Each row of the table is one of 8 films with (11-20) faces, and the columns give the mean nearest-neighbour distance, density of states near the Fermi level and work function. These numbers were not measured but calculated, with PBEsol in the unnamed plane-wave code.

```
crystal           crystal structure                    film  mean nearest-neighbour distance (Å)  DOS within 0.2 eV of the Fermi level (states/eV per atom)  work function (eV)
TaNb2N3(11-20)                P-6m2                   7.3 Å                                 2.13                                                      0.553                4.24
RuO3(11-20)                  P6_322                   7.1 Å                                 1.79                                                      0.560                6.59
Ta2Nb3VC3(11-20)                  –   9 Å, V at the surface                                 2.09                                                      0.611                3.56
Ti2InC(11-20)              P6_3/mmc                   6.2 Å                                 2.25                                                      0.860                3.56
Y2Sc2Si3(11-20)               P-6m2                   7.1 Å                                 2.64                                                      0.886                3.82
Th3In4Hg2(11-20)                  –  7 Å, In at the surface                                 3.02                                                      1.058                4.00
CoNiCu4(11-20)                 R-3m                   3.8 Å                                 2.35                                                      1.277                4.76
V6Mo(11-20)                     R-3                  11.1 Å                                 2.47                                                      1.465                4.20
```

The crystal with the largest mean nearest-neighbour distance is Th3In4Hg2(11-20) (3.02 Å), and the one with the smallest mean nearest-neighbour distance is RuO3(11-20) (1.79 Å). Comparing any two crystals in the table, the one with the larger mean nearest-neighbour distance will usually have the higher density of states near the Fermi level too. This is a general pattern rather than a rule without exceptions. One exception is given by Y2Sc2Si3(11-20) and CoNiCu4(11-20), with values of mean nearest-neighbour distance of 2.64 Å and 2.35 Å and values of density of states near the Fermi level of 0.886 states/eV per atom and 1.277 states/eV per atom. Here the crystal with the larger mean nearest-neighbour distance, Y2Sc2Si3(11-20), has the lower density of states near the Fermi level.